## The bulk modulus, elastic constant C13, transverse speed of sound and formation energy of crystals that contain cadmium

This section records the bulk modulus, elastic constant C13, transverse speed of sound and formation energy calculated for 13 crystals that contain cadmium. All values came from PET-OMAD-S calculations carried out in UPET 0.3.1.

```
crystal	structure	bulk modulus (GPa)	C13 (GPa)	transverse speed of sound (km/s)	formation energy (eV/atom)
Y2CdS4	I-42d	42	33.9	2.46	-1.67
Mg3CdSeS3	R3m	54	38.8	2.22	-1.17
MgCdHgS3	P3m1	58	41.8	1.75	-0.74
ZnCdSe2	R3m	55	36.8	1.94	-0.60
Cd5Se4S	I-4m2	53	47.1	1.65	-0.58
Cd2HgSeS2	P3m1	56	40.8	1.59	-0.46
ZnCd3Hg2Se5S	P3m1	53	38.6	1.54	-0.44
CdHgTeSe	R3m	45	31.1	1.32	-0.31
Cd3Pd2	P-3m1	100	60.0	1.62	-0.30
Li3MgCd4	P-4m2	45	41.5	1.94	-0.25
Li2CdGe2Sn	R3m	44	26.8	2.02	-0.21
Hf2CdAg	P4mm	97	83.4	1.89	-0.13
CdGeP2	I-42d	72	56.2	2.68	-0.10
```

Crystals with a higher elastic constant C13 tended to have a higher bulk modulus as well. Compared with ZnCdSe2, Li3MgCd4 had a higher elastic constant C13, 41.5 GPa against 36.8 GPa, and yet a lower bulk modulus, 45 GPa against 55 GPa, contrary to the tendency. Of the crystals in the table, Cd3Pd2 had the highest bulk modulus, at 100 GPa, and Y2CdS4 the lowest, at 42 GPa.

Calculations of this type could not tell whether each of the crystals was possible to make, and a number of them existed only on paper.